Density and density of states near the Fermi level, computed for elemental crystals

Values of density and density of states near the Fermi level for 14 elemental crystals are given below. They were computed with VASP using MS2.

| crystal | structure | density (g/cm³) | DOS within 0.2 eV of the Fermi level (states/eV per atom) |
|---|---|---|---|
| Ag | R-3m | 10.6 | 0.28 |
| Au | fcc | 19.4 | 0.28 |
| Cu | fcc | 9.5 | 0.29 |
| Mg | bcc | 1.8 | 0.42 |
| W | bcc | 19.4 | 0.45 |
| In | Cmcm | 7.5 | 0.46 |
| Sb | bcc | 7.9 | 0.58 |
| Ni | fcc | 9.4 | 1.15 |
| Ta | bcc | 17.0 | 1.29 |
| Pt | Cmcm | 21.6 | 1.54 |
| Ti | fcc | 4.6 | 1.57 |
| Pt | hcp | 21.6 | 1.58 |
| Pt | fcc | 21.8 | 1.71 |
| La | bcc | 6.3 | 2.75 |

Density: maximum 21.8 g/cm³ for Pt (fcc), minimum 1.8 g/cm³ for Mg. In this table, density of states near the Fermi level does not follow density in any clear way. Mean density: 21.7 g/cm³ for the 3 crystals that contain platinum, 10.3 g/cm³ for the rest.